For 15 crystals of space group P6_3/mmc, the mean nearest-neighbour distance and formation energy were computed at the MACE-MPA-0 level with MACE. The values are given in the table.

| crystal | mean nearest-neighbour distance (Å) | formation energy (eV/atom) |
|---|---|---|
| Ba3Ta2PbO9 | 2.188 | -2.847 |
| LiAlO2 | 1.814 | -2.619 |
| CsCaBr3 | 3.118 | -2.131 |
| Hf2CS | 2.383 | -1.377 |
| BaVS3 | 2.568 | -1.362 |
| Na2S | 2.849 | -0.979 |
| Nb2GeC | 2.344 | -0.564 |
| VPtSi | 2.507 | -0.558 |
| Ta4Al3C6 | 2.093 | -0.408 |
| CoIrSi | 2.407 | -0.393 |
| Li9Sn4 | 2.800 | -0.376 |
| PdSb | 2.663 | -0.209 |
| Cr2GeC | 2.131 | -0.120 |
| Co2Ge | 2.380 | -0.105 |
| AlSn | 2.720 | 0.228 |

The extremes of the mean nearest-neighbour distance were 3.118 Å for CsCaBr3 and 1.814 Å for LiAlO2. No clear relation between the formation energy and the mean nearest-neighbour distance was found in this table.